The formation energy, elastic constant C44, elastic constant C12 and transverse speed of sound listed here for 7 crystals of space group Pm-3m are calculated values (PBE, the unnamed code).

| crystal | formation energy (eV/atom) | C44 (GPa) | C12 (GPa) | transverse speed of sound (km/s) |
|---|---|---|---|---|
| Ti3InN4 | -0.95 | 137.7 | 143 | 4.7 |
| Ge4Se3S | -0.20 | 31.7 | 8 | 2.9 |
| Mn4P | 0.39 | 16.2 | 23 | 2.5 |
| LaLu3S4 | -1.83 | 16.1 | 25 | 2.2 |
| MnSn3Te4 | -0.18 | 15.7 | 8 | 2.1 |
| CdSn3Te4 | -0.29 | 14.1 | 10 | 1.9 |
| Lu3InS4 | -1.43 | 14.1 | 25 | 2.0 |

Crystals with a higher elastic constant C12 tend to have a lower formation energy. Not every pair fits. Although the elastic constant C12 of Mn4P is higher than that of Ge4Se3S (23 GPa, 8 GPa), its formation energy, 0.39 eV/atom, is higher than the -0.20 eV/atom of Ge4Se3S.

Crystals that contain sulfur (3 in the table) average -1.15 eV/atom in formation energy, while the others average -0.26 eV/atom. The formation energy is highest for Mn4P (0.39 eV/atom) and lowest for LaLu3S4 (-1.83 eV/atom).